A comparison of longitudinal speed of sound, density of states near the Fermi level, estimated Vickers hardness and Poisson's ratio for crystals that contain arsenic

For this report, the longitudinal speed of sound, density of states near the Fermi level, estimated Vickers hardness and Poisson's ratio of 6 crystals that contain arsenic were calculated with PBEsol using the unnamed code, and the results are collected in the following table.

| crystal | longitudinal speed of sound (km/s) | DOS within 0.2 eV of the Fermi level (states/eV per atom) | estimated Vickers hardness (GPa) | Poisson's ratio |
|---|---|---|---|---|
| In2SbAs (P-4m2) | 3.7 | 0.410 | 3.38 | 0.300 |
| In2AsP (P-4m2) | 4.3 | 0.405 | 4.29 | 0.296 |
| GaInSbAs (R3m) | 4.0 | 0.109 | 4.30 | 0.274 |
| Al2SbAs (Pmm2) | 5.1 | 0.326 | 5.01 | 0.272 |
| AlGa2AsN2 (Imm2) | 6.5 | 0.066 | 10.62 | 0.269 |
| GaBAs2 (P3m1) | 5.7 | 0.060 | 9.02 | 0.232 |

In most cases, the crystals with a higher density of states near the Fermi level are also the ones whose Poisson's ratio is higher, so the two properties tend to rise together. An example that breaks the trend is Al2SbAs, whose density of states near the Fermi level of 0.326 states/eV per atom is higher than the 0.109 states/eV per atom of GaInSbAs, but whose Poisson's ratio of 0.272 is lower than the 0.274 of GaInSbAs. The two ends of the range of density of states near the Fermi level are In2SbAs, with the highest density of states near the Fermi level of 0.410 states/eV per atom, and GaBAs2, with the lowest density of states near the Fermi level of 0.060 states/eV per atom.